The table below gives the Poisson's ratio, bulk modulus and elastic constant C11 of 20 crystals of two elements, calculated with PBEsol in ABINIT.

```
crystal    structure  Poisson's ratio  bulk modulus (GPa)  C11 (GPa)
LiI        rock salt           0.2286               22.62       42.6
CaTe     zinc blende           0.4486               26.68       28.3
LaMg       CsCl type           0.2611               36.68       47.4
HgTe     zinc blende           0.3505               42.67       53.1
PbTe       rock salt           0.2473               44.99      126.0
MgSe     zinc blende           0.3627               47.26       57.7
LiZn           Fd-3m           0.2423               48.60       66.2
ZnIn2       fluorite           0.3784               49.96       71.5
GaSb     zinc blende           0.2492               50.64       79.6
LaZn       CsCl type           0.2795               52.28       72.9
AlSb     zinc blende           0.2714               53.92       80.8
CdS      zinc blende           0.3682               61.51       74.4
ScF3       ReO3 type           0.3063               96.74      253.6
SnC      zinc blende           0.2315              133.56      207.5
ZrRu       CsCl type           0.3130              199.10      356.8
AlRh       CsCl type           0.2975              211.91      312.6
ZrC        rock salt           0.2079              236.75      499.5
VMo        CsCl type           0.3580              243.70      412.5
AlIr       CsCl type           0.3237              250.33      330.8
VN         rock salt           0.2853              342.55      690.7
```

There is a general tendency for a higher elastic constant C11 to be accompanied by a higher bulk modulus. PbTe is an exception: its elastic constant C11 is higher than that of LaZn (126.0 GPa against 72.9 GPa), yet its bulk modulus is lower (44.99 GPa against 52.28 GPa). The mean bulk modulus is 38.11 GPa for the 3 crystals that contain tellurium and 125.77 GPa for the remainder.